For 12 point defects in crystals that contain aluminium, the density of states near the Fermi level and pair interaction energy given here were computed with PBEsol, using the unnamed plane-wave code.

```
crystal,crystal structure,defect,DOS within 0.4 eV of the Fermi level (states/eV per atom),"pair interaction energy, negative for attraction (eV)"
ThAl2,cubic Laves,"middle pair of Zn dopants, cell of 24 atoms",0.85,-0.003
TiAl,P4/mmm,"middle pair of Ge dopants, cell of 32 atoms",0.83,0.047
TaAlCo2,Heusler,"middle pair of Ir dopants, cell of 32 atoms",0.63,-0.021
Mn3Al10,P6_3/mmc,"close pair of Ga dopants, cell of 26 atoms",0.52,-0.132
TiAl2,I4_1/amd,"far pair of Ge dopants, cell of 24 atoms",0.50,0.084
AlRh,CsCl type,"close pair of Co dopants, cell of 32 atoms",0.35,-0.046
AlPd,CsCl type,"far pair of Ga dopants, cell of 32 atoms",0.34,0.016
AlNi,CsCl type,"close pair of Si dopants, cell of 32 atoms",0.33,0.080
Ca2Al7Cu,Cmm2,"far pair of Sn dopants, cell of 30 atoms",0.29,0.345
NbAl6W,I4/mmm,"far pair of Zn dopants, cell of 32 atoms",0.27,0.146
Al3Ni2,P-3m1,"far pair of Cu dopants, cell of 45 atoms",0.26,-0.004
AlB5Sb6,P3m1,"far pair of Ge dopants, cell of 48 atoms",0.17,-0.225
```

Within this table there is no discernible connection between the density of states near the Fermi level and the pair interaction energy. Of the crystals in the table, Ca2Al7Cu (far pair of Sn dopants) has the highest pair interaction energy, at 0.345 eV, and AlB5Sb6 (far pair of Ge dopants) has the lowest, at -0.225 eV.